**Table of films with (11-20) faces that contain boron with their work function and density of states near the Fermi level**

I calculated the work function and density of states near the Fermi level for 11 films with (11-20) faces that contain boron with PBE, using CP2K 2026.2, and put the results in the table below. The atomic positions and cells were relaxed with PBEsol first, and the calculations here were run on those structures.

```
crystal         crystal structure                    film  work function (eV)  DOS within 0.2 eV of the Fermi level (states/eV per atom)
YB2(11-20)                 P6/mmm                   9.8 Å               2.953                                                       0.48
NbSi2B(11-20)                 R3m                   6.2 Å               3.894                                                       0.27
HfNb2B6(11-20)                  –  9 Å, Hf at the surface               4.632                                                       0.14
TiB2(11-20)                P6/mmm                   6.0 Å               4.661                                                       0.45
InBAsN(11-20)                 R3m                   5.2 Å               4.666                                                       0.12
InBAs2(11-20)                P3m1                   5.6 Å               4.726                                                       0.34
NbB2(11-20)                     –  9 Å, Nb at the surface               4.791                                                       0.31
TaNb2B6(11-20)                  –  9 Å, Ta at the surface               4.884                                                       0.28
WMoB4(11-20)                  R3m                   7.5 Å               4.954                                                       0.44
NbMoB4(11-20)              P6/mmm                   4.6 Å               5.237                                                       0.22
Nb2WB6(11-20)                   –   9 Å, W at the surface               5.377                                                       0.39
```

As far as this table goes, the density of states near the Fermi level doesn't follow the work function in any consistent way.